# Maximum gap near the Fermi level and change in volume per atom across point defects in crystals that contain selenium

The table lists 7 point defects in crystals that contain selenium with their maximum gap near the Fermi level and change in volume per atom. I calculated all values with r2SCANh in the unnamed code.

| crystal | crystal structure | defect | max. gap near the Fermi level (eV) | change in volume (%) |
|---|---|---|---|---|
| ZnCu2SiSe4 | Pmn2_1 | 25% Cd | 1.59 | 1.5 |
| Cu2ZnSnSe4 | I-4 | Te-doped, cell of 32 atoms | 0.73 | 1.1 |
| Mg3Pb4Se4S3 | R3m | Sb-doped, cell of 42 atoms | 0.54 | 0.8 |
| In3AgP2Se2 | P-4m2 | Tl-doped, cell of 32 atoms | 0.89 | 0.4 |
| ZnCuAgSnSe4 | I-4 | Hf-doped, cell of 32 atoms | 1.06 | -0.2 |
| InCuSe2 | I-42d | Re-doped, cell of 32 atoms | 0.57 | -1.7 |
| Bi2SeO2 | I4/mmm | 25% Ga | 1.51 | -1.7 |

In this table, the change in volume per atom and the maximum gap near the Fermi level show no clear relation. The maximum gap near the Fermi level is largest for ZnCu2SiSe4 with 25% Cd and smallest for Sb-doped Mg3Pb4Se4S3, at 1.59 eV and 0.54 eV respectively.